Selected point defects in crystals that contain aluminium: calculated outward shift of the neighbours, defect formation energy and maximum shift of a host atom

This table contains calculated outward shift of the neighbours, defect formation energy and maximum shift of a host atom for 20 point defects in crystals that contain aluminium. Method: PBEsol. Code: GPAW.

```
crystal,crystal structure,defect,mean outward shift of neighbours (Å),defect formation energy (eV),max. shift of a host atom (Å)
GaAl3As4,R3m,"Ga-on-Al antisite (site 1 of 3), −2% biaxial strain in the (0001) plane, cell of 32 atoms",0.007,0.26,0.007
AlGa2As3,Cmc2_1,"Ga-on-Al antisite, cell of 24 atoms",0.005,0.26,0.009
Al2AsP,P-4m2,"As-on-P antisite, cell of 32 atoms",0.064,0.28,0.064
TiAl2Cu,P4/mmm,"Cu vacancy, cell of 31 atoms",-0.036,0.51,0.069
Al5Co2,P6_3/mmc,"Co vacancy (12-fold site), cell of 27 atoms",0.011,0.73,0.089
LiAl,I4_1/amd,"Al vacancy, −0.75% biaxial strain in the (001) plane, cell of 31 atoms",-0.203,0.83,0.389
AlCuAg,P3m1,"Cu vacancy, cell of 26 atoms",0.004,0.90,0.116
YAl8Fe4,I4/mmm,"Fe-on-Al antisite (14-fold site), cell of 26 atoms",-0.031,0.90,0.060
Al2In2SbAs3,R3m,"Al-on-Sb antisite, cell of 32 atoms",-0.106,0.99,0.211
Al6Fe,Cmcm,"Fe vacancy, cell of 27 atoms",-0.014,1.17,0.154
Ti2NbAl12Mo,Pmmm,"Mo-on-Al antisite (site 6 of 6), cell of 32 atoms",-0.033,1.57,0.092
AlRh3,P6_3/mmc,"Rh vacancy, cell of 23 atoms",-0.032,1.75,0.054
TiAl4Mo,Amm2,"Ti vacancy, −1% biaxial strain in the (010) plane, cell of 35 atoms",-0.032,1.84,0.196
AlIn2P3,P3m1,"P-on-Al antisite, cell of 24 atoms",-0.014,2.54,0.174
Al4C3,R-3m,"C vacancy (6-fold site), −1.5% biaxial strain in the (0001) plane, cell of 27 atoms",0.007,2.66,0.025
YAl2Ge2,P-3m1,"Al-on-Y antisite, cell of 30 atoms",-0.140,2.87,0.142
AlGa2InAs4,P3m1,"As vacancy (next to 1 Al and 3 Ga), cell of 31 atoms",-0.131,3.02,0.570
AlGa4As5,R3m,"As vacancy (site 2 of 5), cell of 29 atoms",-0.220,3.15,0.746
AlAs,zinc blende,"As vacancy, cell of 31 atoms",-0.261,4.08,0.261
AlCuO2,P6_3/mmc,"Cu-on-Al antisite, cell of 32 atoms",0.083,6.54,0.083
```

Of the crystals listed, the Cu-on-Al antisite in AlCuO2 has the largest outward shift of the neighbours (0.083 Å) and the As vacancy in AlAs the smallest (-0.261 Å). The table shows a broad inverse relation between maximum shift of a host atom and outward shift of the neighbours: a larger maximum shift of a host atom usually accompanies a smaller outward shift of the neighbours. Counter to this, the Fe vacancy in Al6Fe combines a larger maximum shift of a host atom than the Cu vacancy in TiAl2Cu (0.154 Å against 0.069 Å) with a larger outward shift of the neighbours (-0.014 Å against -0.036 Å). Comparison of the Co vacancy in Al5Co2 with the Rh vacancy in AlRh3 gives a further exception. For maximum shift of a host atom, the Co vacancy in Al5Co2 gives 0.089 Å and the Rh vacancy in AlRh3 gives 0.054 Å, so the Co vacancy in Al5Co2 has the larger maximum shift of a host atom. For outward shift of the neighbours, the Co vacancy in Al5Co2 gives 0.011 Å and the Rh vacancy in AlRh3 gives -0.032 Å, so the outward shift of the neighbours of the Co vacancy in Al5Co2 is larger. Averaged over the 3 crystals that contain copper, the outward shift of the neighbours is 0.017 Å. The average over the others is -0.066 Å.